Here we have 12 crystals that contain indium, and for each one the table lists the elastic constant C33 and volume per atom, all calculated with PBEsol in the unnamed plane-wave code.

```
crystal             C33 (GPa)  volume per atom (Å³)
Sc3GaInN5 (R3m)           399                  11.1
La2GaInO6 (R3)            164                  13.9
Ti4AlInC2 (P-6m2)         273                  14.1
InCuAg2 (I-4m2)           126                  16.4
MnInGe (P4/nmm)           204                  16.8
InCuAu2 (P3m1)            194                  17.0
In4NiAg (P4/mmm)           99                  21.1
LiInS2 (I-42d)             57                  22.4
AlIn4As2P3 (R3m)          124                  25.4
Ca4In4Sb3As (R3m)          73                  29.6
In4CdSb4S (R3m)            79                  32.8
InAgHg2Te4 (I-42m)         54                  33.7
```

Nothing in the table has a volume per atom above that of InAgHg2Te4, 33.7 Å³, or below that of Sc3GaInN5, 11.1 Å³. Broadly, crystals with a larger volume per atom have a lower elastic constant C33, though not every pair follows this. Take MnInGe and La2GaInO6, though. The volume per atom of MnInGe is larger, 16.8 Å³ to 13.9 Å³, but its elastic constant C33, at 204 GPa, is higher than the 164 GPa of La2GaInO6. Calculations like these do not tell us whether every one of these crystals can actually be made, and some exist only on paper.